### Crystals that contain silicon: density and volume per atom

Calculations with PBEsol, performed in VASP 6.6.1, provide the density and volume per atom of the 16 crystals that contain silicon gathered in the following table. The column for mean atomic mass is derived from the chemical formula rather than from the calculations.

| crystal | structure | density (g/cm³) | mean atomic mass (u) | volume per atom (Å³) |
|---|---|---|---|---|
| Co2Pt2Si3Ge | Pm | 10.2 | 83 | 13.5 |
| CdPtSi | half-Heusler | 10.0 | 112 | 18.5 |
| Hf5Si4N | R-3m | 10.0 | 102 | 16.9 |
| NbCoPtSi2 | I-4m2 | 9.7 | 81 | 13.8 |
| ZrWSi2 | Pmmm | 8.7 | 83 | 15.8 |
| Co2SiGe | P4/mmm | 8.1 | 55 | 11.2 |
| CoNi3Si2Ge2 | Pm | 7.3 | 55 | 12.4 |
| Ti3WSi2Ge2 | Pmm2 | 7.3 | 66 | 15.0 |
| Si3Sn2Pb3 | R3m | 7.1 | 118 | 27.6 |
| HfSiGeN4 | P2_1/m | 6.2 | 48 | 12.8 |
| Zr7NiSi8 | Pm | 5.7 | 58 | 16.9 |
| Li2HgSiTeSe3 | P1 | 5.0 | 76 | 25.4 |
| Mg4SiGeSn2N8 | P1 | 4.5 | 34 | 12.5 |
| Li4Zn2SiGeO8 | Pm | 3.8 | 24 | 10.4 |
| Si5GeC2 | Amm2 | 3.3 | 30 | 14.7 |
| SiS2 | P6_222 | 2.0 | 31 | 26.0 |

On the whole, the density is higher where the mean atomic mass is higher, although the trend is not strict. Not every pair follows this pattern. Although Si3Sn2Pb3 has a higher mean atomic mass than NbCoPtSi2, 118 u versus 81 u, its density of 7.1 g/cm³ is lower than that of NbCoPtSi2, which is 9.7 g/cm³.

Comparing Si3Sn2Pb3 with NbCoPtSi2, the heavier atoms of Si3Sn2Pb3 would by themselves raise its density. Its volume per atom of 27.6 Å³, however, exceeds the 13.8 Å³ of NbCoPtSi2, and since density is the ratio of mass to volume, Si3Sn2Pb3 ends up the less dense. Li2HgSiTeSe3 and Co2SiGe form one more exception. The mean atomic mass is higher for Li2HgSiTeSe3 (76 u) than for Co2SiGe (55 u), whereas the density of Li2HgSiTeSe3 is lower, with 5.0 g/cm³ against 8.1 g/cm³ for Co2SiGe. The atoms of Li2HgSiTeSe3 take up more room than those of Co2SiGe, at 25.4 Å³ against 11.2 Å³ per atom. Because density is mean atomic mass over volume per atom, this is why Li2HgSiTeSe3 is less dense even though its atoms are heavier. Averaged over the 3 crystals that contain platinum, the density is 10.0 g/cm³, while the remaining crystals average 6.1 g/cm³.